### Table of work function and density of states near the Fermi level, films with (100) faces

Here are work function and density of states near the Fermi level of 17 films with (100) faces. Every number comes from an MS2 calculation in GPAW. Before these calculations, all crystal structures were relaxed with PBEsol.

```
crystal          crystal structure                     film  work function (eV)  DOS within 0.2 eV of the Fermi level (states/eV per atom)
CsBa3Sr(100)                     –  11 Å, Cs at the surface                 2.1                                                      1.433
TiGe2(100)                    Fddd                    3.7 Å                 4.0                                                      0.568
CaNiGeH(100)                P4/nmm                    3.9 Å                 3.9                                                      0.501
CoGe(100)                     C2/m                    5.7 Å                 4.5                                                      0.712
CeRh2P2(100)                P4/nmm                    4.1 Å                 4.1                                                      0.987
CuAgPdSn(100)               Pmn2_1                    6.8 Å                 4.7                                                      0.513
WSiGe(100)                    I4mm                    8.1 Å                 4.9                                                      0.533
TiSiGe(100)                   Fdd2                    7.3 Å                 4.0                                                      0.719
OsB2(100)                     Pmmn                    5.7 Å                 5.1                                                      0.339
Ta2AlGa4Tl(100)                  –   8 Å, Tl at the surface                 4.4                                                      0.554
LuNi2B2C(100)               I4/mmm                    3.4 Å                 4.6                                                      0.475
Ga3Co(100)                P4_2/mnm                    9.3 Å                 4.4                                                      0.512
Ba3SrCa(100)                     –  11 Å, Ca at the surface                 2.6                                                      1.148
CdGeTe2(100)                     –  12 Å, Cd at the surface                 4.6                                                      0.305
Hf3Ge2(100)                 P4/mbm                   10.7 Å                 3.9                                                      0.822
TaAlGa2(100)                     –   8 Å, Al at the surface                 4.5                                                      0.484
TiPdSi2(100)                P2_1/m                    9.7 Å                 4.6                                                      0.470
```

In most cases, the crystal with the higher density of states near the Fermi level has the smaller work function. CoGe(100) and CaNiGeH(100) do not fit the tendency. The density of states near the Fermi level of CoGe(100) is higher (0.712 states/eV per atom against 0.501 states/eV per atom), while its work function is larger (4.5 eV against 3.9 eV).